## Distance to the site's neighbours and density of states near the Fermi level for a set of point defects in crystals that contain niobium

The distance to the site's neighbours and density of states near the Fermi level given below were computed for 9 point defects in crystals that contain niobium at the r2SCAN level, with VASP 6.6.1 used for all runs.

| crystal | crystal structure | defect | mean distance to neighbours (Å) | DOS within 0.4 eV of the Fermi level (states/eV per atom) |
|---|---|---|---|---|
| NbAl3 | I4/mmm | Sn-doped, cell of 36 atoms | 2.887 | 0.15 |
| TaNb5N6 | P-6m2 | 6.67% Ti | 2.218 | 0.20 |
| Nb2Si3C5 | P3m1 | 16.7% Sb | 2.416 | 0.27 |
| TaNbCN | R-3m | Bi-doped, cell of 32 atoms | 2.365 | 0.29 |
| Ti2NbAl9 | C2/m | Sn-doped, cell of 24 atoms | 2.879 | 0.31 |
| Nb3VN4 | P-6m2 | 25% C | 2.177 | 0.34 |
| Nb3Ga2 | P4/mbm | Sc-doped, cell of 30 atoms | 2.729 | 0.46 |
| Nb2W2Mo | Cm | 10% Zr | 2.834 | 0.57 |
| NbRu3 | Cu3Au type | 16.7% Co | 2.714 | 1.07 |

- Of all entries, NbRu3 with 16.7% Co has the highest density of states near the Fermi level, at 1.07 states/eV per atom, while Sn-doped NbAl3 has the lowest density of states near the Fermi level, at 0.15 states/eV per atom.
- No clear relation between distance to the site's neighbours and density of states near the Fermi level is seen in this table.
- Sc-doped Nb3Ga2 and NbRu3 with 16.7% Co have almost the same distance to the site's neighbours (2.729 Å and 2.714 Å), but clearly differ in density of states near the Fermi level (0.46 states/eV per atom and 1.07 states/eV per atom).